For 6 crystals that contain titanium, the mean nearest-neighbour distance and formation energy were calculated with PET-OMat-S, using UPET. The table collects the results. Unlike the other columns, the mean atomic mass comes from the chemical formula, not from the calculations.

| crystal | structure | mean atomic mass (u) | mean nearest-neighbour distance (Å) | formation energy (eV/atom) |
|---|---|---|---|---|
| Ti2NbMoSi8 | C222 | 42.44 | 2.5259 | -0.54 |
| TiFeSn | half-Heusler | 74.14 | 2.6031 | -0.10 |
| TiNb3Ru4 | Cmmm | 91.36 | 2.6861 | -0.33 |
| Ti3AlB | Pm-3m | 36.28 | 2.3112 | -0.40 |
| Ti3Sn | P6_3/mmc | 65.58 | 2.9205 | -0.31 |
| ZrTi2Mo2N5 | C2/m | 44.89 | 2.0863 | -1.17 |

There is a tendency for the mean nearest-neighbour distance to be larger in crystals whose formation energy is higher. The tendency does not hold for TiFeSn and TiNb3Ru4. The formation energy of TiFeSn is higher (-0.10 eV/atom against -0.33 eV/atom), but its mean nearest-neighbour distance is smaller (2.6031 Å against 2.6861 Å). Ti3Sn has the largest mean nearest-neighbour distance in the table, 2.9205 Å, and ZrTi2Mo2N5 has the smallest, at 2.0863 Å.